## The band gap and density of crystals that contain oxygen

Below are calculated values of the band gap and density for 14 crystals that contain oxygen. The method is LDA, and the program is the unnamed code. Band gaps calculated with LDA are usually smaller than measured ones. Volumes from LDA are usually slightly too small. So the densities come out slightly too high. Not every crystal here has been made. Calculations of this kind cannot tell whether it can be. Some are known only on paper.

| crystal | band gap (eV) | density (g/cm³) |
|---|---|---|
| GaAuO2 (P4/mmm) | 0.0 | 9.92 |
| SiO2 (fluorite) | 1.9 | 4.36 |
| ZrSiGe2O8 (Immm) | 2.5 | 5.65 |
| Si3GeO8 (P3m1) | 4.8 | 2.24 |
| La2YScO6 (Cm) | 3.4 | 6.19 |
| ZrTiO4 (I-4m2) | 2.3 | 4.52 |
| Ba2CuHgO4 (P4/mmm) | 0.0 | 7.35 |
| WMoO6 (P4/mmm) | 0.0 | 5.82 |
| TiVPb2O6 (Pmm2) | 0.0 | 8.88 |
| Mn2SeO (I-4m2) | 0.0 | 6.99 |
| Sr6MgCdIr2O12 (R32) | 0.0 | 7.10 |
| LaFeAsO (P4/nmm) | 0.0 | 7.30 |
| ScNbSiGeO8 (I-4m2) | 3.2 | 4.83 |
| Bi2SeO2 (I4/mmm) | 0.5 | 9.89 |

The density is highest for GaAuO2, with 9.92 g/cm³. It is lowest for Si3GeO8, with 2.24 g/cm³. Crystals with a higher density mostly have a smaller band gap. There are exceptions. La2YScO6 does not fit the pattern when set beside SiO2. Its density is higher (6.19 g/cm³ against 4.36 g/cm³). Its band gap is larger (3.4 eV against 1.9 eV). The density averages 4.27 g/cm³ over the 4 crystals that contain silicon. Over the rest it averages 7.40 g/cm³.